# Table of mean nearest-neighbour distance and band gap for films with (001) faces that contain oxygen

The table lists the mean nearest-neighbour distance and band gap of 11 films with (001) faces that contain oxygen, calculated with PBEsol in GPAW.

| crystal | crystal structure | film | mean nearest-neighbour distance (Å) | band gap (eV) |
|---|---|---|---|---|
| Zr3S2O4(001) | – | 8 Å, S at the surface | 2.134 | 1.444 |
| HfTiO4(001) | P2_1 | 10.2 Å | 1.933 | 2.493 |
| TaAlO4(001) | P2/c | 4.9 Å | 1.837 | 2.707 |
| SiGeO4(001) | P-42_1m | 5.6 Å | 1.702 | 2.818 |
| GeO2(001) | rutile | 8.7 Å | 1.831 | 0.576 |
| Al2O3(001) | C2/m | 21.9 Å | 1.786 | 2.823 |
| SnO2(001) | Pbcn | 5.3 Å | 2.000 | 1.020 |
| LuVO4(001) | I4_1/a | 8.2 Å | 1.805 | 2.529 |
| SbO2(001) | C2/c | 9.1 Å | 2.003 | 0.000 |
| CdSnO3(001) | Pnma | 8.2 Å | 2.085 | 0.773 |
| Hf3Ta2O10(001) | – | 8 Å, Ta at the surface | 1.952 | 0.179 |

Values of mean nearest-neighbour distance range from 1.702 Å for SiGeO4(001) to 2.134 Å for Zr3S2O4(001). A larger band gap mostly goes with a smaller mean nearest-neighbour distance, though not in every case. Exceptions exist. One is Zr3S2O4(001), whose band gap of 1.444 eV is larger than the 0.179 eV of Hf3Ta2O10(001), while its mean nearest-neighbour distance of 2.134 Å is larger than the 1.952 Å of Hf3Ta2O10(001). A further departure occurs for HfTiO4(001) and GeO2(001): although HfTiO4(001) has a larger band gap (2.493 eV versus 0.576 eV), its mean nearest-neighbour distance (1.933 Å) is larger than that of GeO2(001) (1.831 Å).